Crystals that contain vanadium: calculated minimum direct gaps

Below we give the minimum direct gaps for 10 crystals that contain vanadium, as calculated with PBEsol in Quantum ESPRESSO 7.5. We obtain the mean atomic mass from the chemical formula, not from the calculations.

| crystal | structure | mean atomic mass (u) | minimum direct gap (eV) |
|---|---|---|---|
| VCuO3 | R-3 | 32.5 | 0.694 |
| Li2NbVO6 | P4/m | 25.4 | 1.024 |
| Sr2YVO6 | Fm-3m | 41.1 | 1.525 |
| LiVF3 | R-3 | 23.0 | 2.005 |
| V2PbO6 | Pnma | 45.0 | 2.070 |
| LiV2BiO7 | C2 | 39.1 | 2.463 |
| V2ZnO6 | C2 | 29.3 | 2.571 |
| YVPb2O6 | Amm2 | 65.0 | 2.637 |
| Cs4LiV2AgO8 | Cm | 54.8 | 3.136 |
| Cs2LiVO4 | Cmc2_1 | 48.5 | 4.051 |

The table spans minimum direct gap values between 0.694 eV, for VCuO3, and 4.051 eV, for Cs2LiVO4. A larger minimum direct gap mostly goes with a higher mean atomic mass in this set. Compared with VCuO3, LiVF3 has a larger minimum direct gap (2.005 eV against 0.694 eV), yet a lower mean atomic mass (23.0 u against 32.5 u), contrary to the trend.

Calculations of this kind leave open whether each of these crystals can be synthesised. Some of them exist only as computed structures.